# Computed volume per atom, formation energy and density for crystals of space group P-6m2 that contain selenium

Using PBEsol in VASP 6.6.1, we calculated the volume per atom, formation energy and density of 11 crystals of space group P-6m2 that contain selenium, and the results are listed below. Unlike the other columns, the mean atomic mass comes straight from the formula rather than from the calculations.

| crystal | mean atomic mass (u) | volume per atom (Å³) | formation energy (eV/atom) | density (g/cm³) |
|---|---|---|---|---|
| K6SeC | 40.70 | 34.495 | 0.272 | 1.959 |
| RbNaLi2Se4 | 54.78 | 25.036 | -0.720 | 3.633 |
| MgZnSe2 | 61.91 | 23.198 | -0.809 | 4.431 |
| Ca4Sb2Se | 68.97 | 33.969 | -1.157 | 3.372 |
| MgCdSe2 | 73.66 | 25.825 | -0.819 | 4.737 |
| CsLaTi2Se6 | 84.14 | 23.958 | -1.263 | 5.832 |
| Mn4Te3Se | 85.19 | 20.068 | -0.057 | 7.049 |
| MgHgSe2 | 95.71 | 26.415 | -0.610 | 6.017 |
| Cs2YAsSe | 101.72 | 42.609 | -0.663 | 3.964 |
| GaInBi2Se6 | 107.63 | 28.092 | -0.301 | 6.362 |
| Pb3TeSe2 | 151.19 | 37.164 | -0.349 | 6.755 |

In most cases, the crystals with a higher density also show a higher mean atomic mass. Counterexample: CsLaTi2Se6, density 5.832 g/cm³, mean atomic mass 84.14 u, against Cs2YAsSe, density 3.964 g/cm³, mean atomic mass 101.72 u. The density is higher for CsLaTi2Se6, the mean atomic mass lower. Although the atoms of Cs2YAsSe are heavier than those of CsLaTi2Se6, Cs2YAsSe is less dense. This comes down to volume alone: 42.609 Å³ per atom against 23.958 Å³. Density is mean atomic mass divided by volume per atom, and here the volume difference wins. The highest density in the table belongs to Mn4Te3Se (7.049 g/cm³). The lowest density belongs to K6SeC (1.959 g/cm³). Keep in mind that a calculation like this cannot show whether each crystal can be made. Some are known only on paper.